# Calculated density, formation energy and mean nearest-neighbour distance for crystals that contain hafnium

Listed here are 7 crystals that contain hafnium with their density, formation energy and mean nearest-neighbour distance, as calculated with r2SCAN in VASP 6.6.1.

```
crystal,density (g/cm³),formation energy (eV/atom),mean nearest-neighbour distance (Å)
HfSnS4 (C2/c),4.803,-1.00,2.466
NaLiLa2Hf4O12 (P1),7.752,-3.63,2.112
ZrHf2GeO8 (I-42m),8.291,-3.37,1.942
HfTiN (Pmn2_1),9.630,-1.41,2.137
ZrHf2CN2 (P3m1),11.222,-1.75,2.253
Hf2TaNbWC5 (Cm),12.698,-0.75,2.225
HfTa5N6 (P-6m2),15.004,-1.36,2.208
```

I find the highest formation energy for Hf2TaNbWC5 and the lowest for NaLiLa2Hf4O12, at -0.75 eV/atom and -3.63 eV/atom respectively. Where one crystal has a larger mean nearest-neighbour distance than another, its formation energy is usually higher too. ZrHf2CN2 has a larger mean nearest-neighbour distance than HfTa5N6 (2.253 Å against 2.208 Å), yet its formation energy is lower: -1.75 eV/atom against -1.36 eV/atom. Not all of these crystals need be possible to make, and calculations of this kind cannot settle the question. Some exist only on paper.